## Crystals of space group I-4, calculated minimum direct gaps

For 12 crystals of space group I-4, we calculated the minimum direct gaps with mBJ, using VASP 6.6.1. The results are collected in the table below. The geometries used here come from an earlier relaxation with PBEsol. Keep in mind that the mean atomic mass comes from the formula alone, not from the calculations.

```
crystal     minimum direct gap (eV)  mean atomic mass (u)
Cu2ZnSnS4                      0.69                  54.9
Mg2SiSnN4                      3.58                  31.4
AlCdSbS4                       1.88                  55.6
YAl2InN4                       3.38                  39.2
SnPbS4                         1.56                  75.7
CuAuRe2O8                      0.65                  63.4
TlCuSn2P4                      0.43                  78.7
HgAl2Se4                       2.36                  81.5
GeSnS4                         2.94                  53.3
ZrHfSiGeO8                     5.75                  41.5
AlGaIn2N4                      2.00                  47.8
ScNO4                          4.43                  20.5
```

ZrHfSiGeO8 has the largest minimum direct gap in the table, 5.75 eV, and TlCuSn2P4 the smallest, 0.43 eV. In most cases, the crystal with the higher mean atomic mass has the smaller minimum direct gap. Against the tendency, the minimum direct gap of HgAl2Se4 is larger than that of Cu2ZnSnS4 (2.36 eV against 0.69 eV), even though HgAl2Se4 has the higher mean atomic mass (81.5 u against 54.9 u). The 3 crystals that contain copper have a mean minimum direct gap of 0.59 eV, the others one of 3.10 eV.